**Surface energy and band gap of films that contain gallium**

Table below has 16 films that contain gallium. Columns: surface energy and band gap. All values calculated with PBEsol in VASP 6.6.1.

```
crystal           crystal structure    film  surface energy (J/m²)  band gap (eV)
GaSiO3(11-20)                 P-31m   7.0 Å                  1.217            3.2
Ga2InP3(110)                 Cmc2_1   3.9 Å                  0.582            2.1
AlGaAsN(11-20)                  R3m   3.6 Å                  0.273            2.1
Al2Ga2GeO8(001)                C2/m  22.9 Å                  1.554            1.5
Sc2GaInO6(10-10)              P-3m1   5.8 Å                  0.970            1.4
AlGa4N5(100)                    I-4   3.5 Å                  2.770            1.0
AlGaCu2O4(10-10)              P-3m1   5.0 Å                  0.852            1.0
GaN(11-20)                     R-3m   6.3 Å                  1.642            0.6
Ga2In3As5(11-20)                R3m   6.3 Å                  0.591            0.3
GaIn2BiSb2(010)                Imm2   9.2 Å                  0.436            0.2
GaFe3(110)                    Fm-3m   8.0 Å                  2.249            0.0
Ga5SbP4(100)                  I-4m2   5.9 Å                  0.795            0.0
Al6Ga(100)                     C2/m  14.1 Å                  1.042            0.0
Ti2GaSeS2(100)                   C2   7.1 Å                  0.622            0.0
SrGa2CdPd(100)               P4/nmm   4.4 Å                  0.905            0.0
SrGaCu2(11-20)                 R-3m   6.4 Å                  1.057            0.0
```

Surface energy runs from 0.273 J/m² for AlGaAsN(11-20) up to 2.770 J/m² for AlGa4N5(100). In this table, surface energy does not track band gap in any visible way. Of these crystals, 4 contain indium. Their surface energies average 0.645 J/m², against 1.248 J/m² for the others.